The table below gives the minimum direct gaps of 7 crystals of space group P-1, as calculated with LAK in VASP. Before these calculations, the structures were relaxed with r2SCAN. The mean atomic mass is not a result of the calculations but follows directly from the formula.

```
crystal    minimum direct gap (eV)  mean atomic mass (u)
MgGe2O5                        3.8                    31
ZnGe2O5                        3.2                    36
BaGe2O5                        3.3                    45
NaAs3H2O9                      3.8                    26
NaSb3H2O9                      2.6                    36
NaP3H2O9                       6.5                    17
SrGe2O5                        3.4                    39
```

A tendency can be seen for the mean atomic mass to be lower where the minimum direct gap is larger. This does not hold for BaGe2O5 and NaSb3H2O9. The minimum direct gap of BaGe2O5 is larger (3.3 eV against 2.6 eV), but its mean atomic mass is higher, at 45 u against 36 u. The largest minimum direct gap in the table is found for NaP3H2O9 (6.5 eV), and the smallest for NaSb3H2O9 (2.6 eV).